Calculations with r2SCAN in GPAW provide the formation energy and density of states near the Fermi level of the 13 crystals of space group R-3m gathered in the table below. The mean atomic mass is listed alongside the calculated values, although it follows simply from the composition given by the formula.

```
crystal   formation energy (eV/atom)  DOS within 0.2 eV of the Fermi level (states/eV per atom)  mean atomic mass (u)
HfW                            0.486                                                      1.277                   181
ZrAg                           0.122                                                      0.985                   100
CuW                            0.463                                                      0.592                   124
TiNbN2                        -1.536                                                      0.415                    42
MgPt                          -0.595                                                      0.405                   110
AgSn                           0.135                                                      0.321                   113
ZrHfN2                        -1.929                                                      0.307                    74
Ni2PtSi4                      -0.471                                                      0.256                    61
InAgSe2                       -0.468                                                      0.211                    95
Sb2Se3                         0.127                                                      0.187                    96
GeSn                           0.126                                                      0.142                    96
ZnSnSe2                       -0.431                                                      0.099                    86
Sc2CO                         -2.174                                                      0.030                    29
```

A tendency can be seen between the two properties, in that a higher formation energy usually comes with a higher mean atomic mass. Compare ZnSnSe2 and MgPt. Although the formation energy of ZnSnSe2 is higher (-0.431 eV/atom against -0.595 eV/atom), its mean atomic mass (86 u) is lower than the 110 u of MgPt. Of the crystals listed, HfW has the highest formation energy, 0.486 eV/atom, and Sc2CO the lowest, at -2.174 eV/atom.